This covers 9 crystals that contain cadmium. The effective electron mass and band gap in the table were all obtained from AM05 calculations in VASP 6.6.1. The structures themselves come from an earlier relaxation with PBEsol, not with the method used here.

```json
[
  {"crystal": "Cd4TeS3", "structure": "Cm", "electron mass (mₑ)": 0.10, "band gap (eV)": 0.477},
  {"crystal": "MgZnCd4Te4Se2", "structure": "P3m1", "electron mass (mₑ)": 0.08, "band gap (eV)": 0.561},
  {"crystal": "MgCd2Te2Se", "structure": "P3m1", "electron mass (mₑ)": 0.10, "band gap (eV)": 0.651},
  {"crystal": "CdPb2Te3", "structure": "C2", "electron mass (mₑ)": 0.21, "band gap (eV)": 0.662},
  {"crystal": "Mg2ZnCdO4", "structure": "P4mm", "electron mass (mₑ)": 0.25, "band gap (eV)": 0.678},
  {"crystal": "Zn2Cd2TeSe2S", "structure": "P3", "electron mass (mₑ)": 0.10, "band gap (eV)": 0.953},
  {"crystal": "MgCd2Se2S", "structure": "Cmc2_1", "electron mass (mₑ)": 0.15, "band gap (eV)": 1.491},
  {"crystal": "HfCd2SnO6", "structure": "R3", "electron mass (mₑ)": 0.27, "band gap (eV)": 2.008},
  {"crystal": "HfZnCdSnO6", "structure": "R3", "electron mass (mₑ)": 0.28, "band gap (eV)": 2.272}
]
```

The effective electron mass ranges from 0.08 mₑ for MgZnCd4Te4Se2 up to 0.28 mₑ for HfZnCdSnO6. Crystals with a larger effective electron mass mostly have a larger band gap as well, though not in every case.

CdPb2Te3 and Zn2Cd2TeSe2S go against it. The effective electron mass of CdPb2Te3 is larger than that of Zn2Cd2TeSe2S (0.21 mₑ and 0.10 mₑ), but the band gap of CdPb2Te3 is smaller: 0.662 eV compared with 0.953 eV. The 3 crystals that contain oxygen have a mean effective electron mass of 0.27 mₑ. The rest come to 0.12 mₑ.